Using VASP 6.6.1 with r2SCAN, the band gap and ionisation energy of 13 films with (110) faces were calculated, and they are listed in the following table.

```
crystal      crystal structure             film  band gap (eV)  ionisation energy (eV)
ThCl4(110)            I4_1/amd           14.9 Å            4.1                     8.5
ScAsO4(110)           I4_1/amd            4.8 Å            4.0                     8.2
SiO2(110)                I-42d            5.3 Å            4.9                     7.8
ZnO(110)           zinc blende           11.3 Å            1.5                     6.1
Si3Ge(110)                Pmma  4.1 Å, H-capped            2.9                     5.9
AlAs(110)          zinc blende           12.2 Å            1.4                     5.6
GaP(110)           zinc blende            9.6 Å            1.3                     5.6
InN(110)           zinc blende           16.1 Å            0.4                     5.3
CaC2(110)               I4/mmm           10.8 Å            1.8                     5.2
GaSb(110)          zinc blende           10.8 Å            0.7                     4.7
CaSe(110)            rock salt           10.4 Å            2.1                     4.5
ScInN2(110)             P4/mmm            9.1 Å            0.3                     3.9
ScAlN2(110)             P4/mmm           19.3 Å            1.4                     3.7
```

Crystals with a higher ionisation energy mostly have a larger band gap as well. Compared with CaSe(110), GaP(110) has a higher ionisation energy (5.6 eV against 4.5 eV) but a smaller band gap (1.3 eV against 2.1 eV), which runs against the trend. Another exception is found for InN(110). With 5.3 eV, its ionisation energy is higher than the 3.7 eV of ScAlN2(110), but its band gap (0.4 eV) is smaller than that of ScAlN2(110) (1.4 eV). The 3 crystals that contain oxygen have a mean band gap of 3.5 eV, while the others have one of 1.6 eV. The band gap ranges from 0.3 eV for ScInN2(110) to 4.9 eV for SiO2(110).